Computed values for zirconium vacancies in crystals that contain oxygen: outward shift of the neighbours, defect formation energy and maximum shift of a host atom

Below, the outward shift of the neighbours, defect formation energy and maximum shift of a host atom of 7 zirconium vacancies in crystals that contain oxygen are shown. These values were obtained from SevenNet-0 calculations in SevenNet.

```
crystal    crystal structure                                      defect  mean outward shift of neighbours (Å)  defect formation energy (eV)  max. shift of a host atom (Å)
ZrHfO4                 P-4m2                Zr vacancy, cell of 23 atoms                                 0.350                         15.32                           0.60
ZrO2                  Pca2_1                Zr vacancy, cell of 23 atoms                                 0.270                          5.29                           0.92
Zr3TiO8                I-42m  Zr vacancy (8-fold site), cell of 23 atoms                                 0.230                         15.60                           0.50
Zr2HfTiO8              P-42m                Zr vacancy, cell of 23 atoms                                 0.211                         15.55                           0.31
ZrTi3O8                   Cm                Zr vacancy, cell of 47 atoms                                 0.205                         12.58                           1.23
Zr3NbO8                 Pmm2  Zr vacancy (site 1 of 2), cell of 23 atoms                                 0.184                          8.49                           1.35
BaZrO3      cubic perovskite                Zr vacancy, cell of 39 atoms                                 0.070                         15.58                           0.17
```

On the whole, the defect formation energy is lower in crystals whose maximum shift of a host atom is larger. The trend is not without exceptions. Against this tendency, the defect formation energy of the Zr vacancy in Zr3TiO8 (15.60 eV) is higher than that of the Zr vacancy in Zr2HfTiO8 (15.55 eV), although the Zr vacancy in Zr3TiO8 has a larger maximum shift of a host atom (0.50 Å against 0.31 Å). The defect formation energy ranges from 5.29 eV for the Zr vacancy in ZrO2 to 15.60 eV for the Zr vacancy in Zr3TiO8. The defect energies are for neutral defects, with atoms exchanged with the pure elements.